Below you'll find 14 crystals of three elements with their densities of states near the Fermi level. These are calculated values. The method was LDA, run in VASP 6.6.1. The geometries come from an earlier relaxation with PBEsol. That is not the method behind the values here. Mean atomic mass needs no calculation here. The formula alone gives it.

| crystal | structure | mean atomic mass (u) | DOS within 0.2 eV of the Fermi level (states/eV per atom) |
|---|---|---|---|
| V4Fe4N | Imm2 | 49 | 1.108 |
| Fe6CoGe | P4/mmm | 58 | 0.950 |
| SrMn2As2 | P-3m1 | 69 | 0.779 |
| Sc2ZnAl | Heusler | 46 | 0.629 |
| NbAsF | Cmmm | 62 | 0.579 |
| Al2GaCo3 | P4/mmm | 50 | 0.576 |
| TiInO3 | R3c | 42 | 0.551 |
| CuAu3Bi4 | P2/m | 186 | 0.406 |
| HfTa2N3 | P-3m1 | 97 | 0.366 |
| MgMnO2 | P4/mmm | 28 | 0.314 |
| AlAu2Sn | P-6m2 | 135 | 0.284 |
| GaAg6Sb | Pmm2 | 105 | 0.283 |
| Al5CuAg4 | P-6m2 | 63 | 0.262 |
| Na6SeC | P-6m2 | 29 | 0.227 |

V4Fe4N has the highest density of states near the Fermi level in the table, at 1.108 states/eV per atom. Na6SeC has the lowest, at 0.227 states/eV per atom. I see no clear relation between density of states near the Fermi level and mean atomic mass in this table.